Calculated Fermi velocity, degree of spin polarisation near the Fermi level and net spin moment per atom for crystals that contain silver

Below are the Fermi velocity, degree of spin polarisation near the Fermi level and net spin moment per atom of 11 crystals that contain silver, each calculated with r2SCAN using VASP.

| crystal | structure | mean Fermi velocity (×10⁵ m/s) | degree of spin polarisation (%) | net moment per atom (μB) |
|---|---|---|---|---|
| MnAgSi | half-Heusler | 9.333 | 42 | 1.4 |
| MnAg2Si | Heusler | 8.255 | 20 | 1.1 |
| MnAg2Sn | Heusler | 8.844 | 23 | 1.1 |
| VAg3 | Cu3Au type | 3.887 | 26 | 0.9 |
| CoAg | NiAs type | 5.843 | 45 | 0.9 |
| Co2CuAg | P-6m2 | 5.477 | 45 | 0.9 |
| CoAg | R-3m | 5.608 | 50 | 0.9 |
| FeAg3 | Fm-3m | 4.460 | 60 | 0.8 |
| CoCuAgIr | P3m1 | 4.979 | 44 | 0.7 |
| Ag2Mo | Immm | 4.072 | 48 | 0.3 |
| NiAg | R-3m | 3.994 | 63 | 0.2 |

Crystals with a higher Fermi velocity mostly have a larger net spin moment per atom as well, though not in every case. Compare CoCuAgIr with VAg3: CoCuAgIr has the higher Fermi velocity (4.979 ×10⁵ m/s versus 3.887 ×10⁵ m/s), but a net spin moment per atom (0.7 μB) that is smaller than that of VAg3 (0.9 μB). The net spin moment per atom is largest for MnAgSi and smallest for NiAg, at 1.4 μB and 0.2 μB respectively.